# Band gap, mean nearest-neighbour distance and density in crystals of space group R3m that contain sulfur

The table lists the band gap, mean nearest-neighbour distance and density of 7 crystals of space group R3m that contain sulfur. All values were calculated with r2SCAN in GPAW.

```
crystal  band gap (eV)  mean nearest-neighbour distance (Å)  density (g/cm³)
LiBS2              1.3                                1.968              2.2
CdGeTeS            0.3                                2.687              5.7
SnPbSeS            0.2                                2.911              6.7
CdPbTeS            0.5                                2.911              7.4
CdSnTeS            0.0                                2.873              6.2
AgSbS2             1.3                                2.521              4.7
GaCuS2             0.5                                2.320              4.7
```

Series: CdGeTeS 0.3 eV, CdSnTeS 0.0 eV, CdPbTeS 0.5 eV. One element is replaced by the next one down its group. The band gap shows no steady trend. The mean nearest-neighbour distance and the band gap tend to move in opposite directions. A larger mean nearest-neighbour distance usually comes with a smaller band gap. Not every pair fits. For CdPbTeS the mean nearest-neighbour distance is 2.911 Å and the band gap is 0.5 eV. For CdGeTeS they are 2.687 Å and 0.3 eV. The band gap of CdPbTeS is larger, although its mean nearest-neighbour distance is larger.